For 16 crystals that contain hafnium, we calculated the band gaps with PW91, using ABINIT, and gathered the results in the table. For the geometry, an earlier relaxation with PBE was used. One property here is not a result of the calculations at all: the mean atomic mass follows from the formula alone.

| crystal | structure | band gap (eV) | mean atomic mass (u) |
|---|---|---|---|
| HfTa | P4/mmm | 0.000 | 179.72 |
| Hf2V | P-3m1 | 0.000 | 135.97 |
| HfN | rock salt | 0.000 | 96.25 |
| HfSi2 | Fddd | 0.000 | 78.22 |
| Hf2GeSn3N8 | Pm | 0.731 | 64.13 |
| HfSnO4 | Cmmm | 2.104 | 60.20 |
| Sc2HfPbO6 | P4/mmm | 0.894 | 57.16 |
| HfTiSi4 | F222 | 0.000 | 56.45 |
| Hf3Si3N8 | R3 | 2.785 | 52.27 |
| ZrHf2TiO8 | Cmm2 | 2.491 | 52.01 |
| HfTiO4 | Cmmm | 2.127 | 48.39 |
| HfTiO4 | Pnc2 | 3.108 | 48.39 |
| SrSc2HfO6 | P4/mmm | 1.672 | 45.20 |
| ZrHfTi2O8 | C222 | 2.244 | 41.12 |
| ZrHfTi2O8 | P2 | 3.094 | 41.12 |
| CaSc2HfO6 | P4/mmm | 1.698 | 40.45 |

There is a clear tendency here for a larger band gap to come with a lower mean atomic mass. Compare Hf3Si3N8 with CaSc2HfO6. Hf3Si3N8 has a larger band gap, 2.785 eV against 1.698 eV, and still its mean atomic mass, at 52.27 u, is higher than that of CaSc2HfO6, at 40.45 u. The 9 crystals that contain oxygen have a mean band gap of 2.159 eV, compared with 0.502 eV for the rest.